## Table of density of states near the Fermi level and work function for films that contain nitrogen

For 7 films that contain nitrogen, the table shows the density of states near the Fermi level and work function. These were obtained from LDA calculations in SIESTA. The geometry of each crystal was relaxed beforehand, using r2SCAN.

```
crystal,crystal structure,film,DOS within 0.2 eV of the Fermi level (states/eV per atom),work function (eV)
Nb2CrCN2(010),Imm2,6.5 Å,0.5,3.666
ZrHf2TiN4(010),C2/m,6.3 Å,0.5,3.027
ZrTiN(100),Pmn2_1,4.7 Å,1.0,3.008
Hf4CN(010),Cmmm,15.1 Å,0.6,2.987
Hf3CN2(001),Immm,9.6 Å,0.4,2.785
Zr3HfNbN5(010),Imm2,6.8 Å,0.4,2.565
Y4HfN5(110),I4/m,16.0 Å,0.2,1.301
```

Of all crystals in the table, ZrTiN(100) has the highest density of states near the Fermi level, at 1.0 states/eV per atom. The lowest density of states near the Fermi level belongs to Y4HfN5(110), at 0.2 states/eV per atom. The work function and the density of states near the Fermi level tend to rise together. Where the work function is larger, the density of states near the Fermi level is mostly higher too. The tendency fails for Nb2CrCN2(010) and ZrTiN(100). Of the two, Nb2CrCN2(010) has the larger work function, with 3.666 eV against 3.008 eV. But the density of states near the Fermi level of Nb2CrCN2(010) is lower: 0.5 states/eV per atom against 1.0 states/eV per atom. For ZrHf2TiN4(010) and ZrTiN(100), the work function is nearly the same, 3.027 eV against 3.008 eV. The density of states near the Fermi level differs clearly, 0.5 states/eV per atom against 1.0 states/eV per atom. The 3 crystals that contain zirconium have a mean density of states near the Fermi level of 0.6 states/eV per atom. For the others, the mean is 0.4 states/eV per atom.